Calculated work function and density of states near the Fermi level of films that contain nitrogen

The table below contains 9 films that contain nitrogen, together with their work function and density of states near the Fermi level as calculated in VASP with PBE. The crystal structures had been relaxed with PBEsol before these calculations.

| crystal | crystal structure | film | work function (eV) | DOS within 0.2 eV of the Fermi level (states/eV per atom) |
|---|---|---|---|---|
| Sc2CuGeN4(11-20) | P-6m2 | 8.5 Å | 3.91 | 0.1 |
| InB2N3(110) | – | 8 Å, In at the surface | 3.90 | 0.3 |
| ZrCrN2(110) | P4/mmm | 8.8 Å | 2.82 | 0.3 |
| HfN(10-10) | NiAs type | 10.8 Å | 3.79 | 0.4 |
| Nb2CN(10-10) | P-3m1 | 10.4 Å | 3.52 | 0.4 |
| Ti2CN(010) | Pmmn | 4.2 Å | 3.09 | 0.4 |
| TiN(001) | rock salt | 4.2 Å | 2.59 | 0.6 |
| VMoN2(11-20) | P-6m2 | 8.5 Å | 4.28 | 0.6 |
| Ti2N(001) | rutile | 7.5 Å | 3.18 | 0.9 |

Within this table, the work function and the density of states near the Fermi level appear to be unrelated.